Calculated formation energies of crystals of space group Cm

The formation energies reported here for 13 crystals of space group Cm are calculated values. I obtained them with RPA@r2SCAN, as implemented in VASP 6.6.1, and list them in the table. Before these calculations, I had relaxed all structures with r2SCAN. The mean atomic mass column requires no calculation, as it is determined by the formula of each crystal.

```
crystal     mean atomic mass (u)  formation energy (eV/atom)
K2TaNbO6                   44.80                      -2.786
Li3Al2GaO6                 20.04                      -2.524
Ta3VB4                     79.63                      -0.828
TaV3B4                     47.13                      -0.819
V2W2B3C                    64.25                      -0.399
B4AsP3                     26.39                      -0.398
AlInBP3                    40.92                      -0.351
B2AsP                      31.88                      -0.306
B4As3P                     37.37                      -0.222
AlInBAs3                   62.90                      -0.217
V2W2BC3                    64.55                       0.061
Ge3C5                      34.74                       0.642
GeC7                       19.59                       0.670
```

The calculated formation energy is lowest for K2TaNbO6, with -2.786 eV/atom, and highest for GeC7, with 0.670 eV/atom. The formation energy and the mean atomic mass show no consistent relation across these crystals. A similar formation energy does not imply a similar mean atomic mass here. The formation energy of Ta3VB4 is -0.828 eV/atom and that of TaV3B4 is -0.819 eV/atom, but their mean atomic masses are 79.63 u and 47.13 u. The mean formation energy is 0.243 eV/atom among the 4 crystals that contain carbon and -0.939 eV/atom among those that do not.